Table 1 gives calculated values of degrees of spin polarisation near the Fermi level for 9 crystals that contain cobalt. The calculations used AM05 and were run in SIESTA. The atomic positions and cell shapes had been optimised with r2SCAN in advance. The mean atomic mass is included for reference. It is obtained from the formula rather than computed.

```
crystal             structure  degree of spin polarisation (%)  mean atomic mass (u)
Fe2Co2Pd                  R3m                             73.7                 67.20
CoNi2Ru3Si3             I-4m2                             16.8                 62.64
Co3Au3Sn2                R-3m                             59.3                125.64
YInCo2                   Pmma                             59.0                 80.40
LuInCo2                  Pmma                             60.8                101.91
Fe2Co2Pt                  R3m                             71.8                 84.93
CoNi2Pt3Si3             I-4m2                              5.1                 93.98
LaCoO3       cubic perovskite                             81.4                 49.17
Fe7Co                   Im-3m                             29.4                 56.23
```

LaCoO3 shows the highest degree of spin polarisation near the Fermi level in the table, with 81.4 %. CoNi2Pt3Si3 lies at the other end, with 5.1 %. No systematic trend links the mean atomic mass to the degree of spin polarisation near the Fermi level in this set.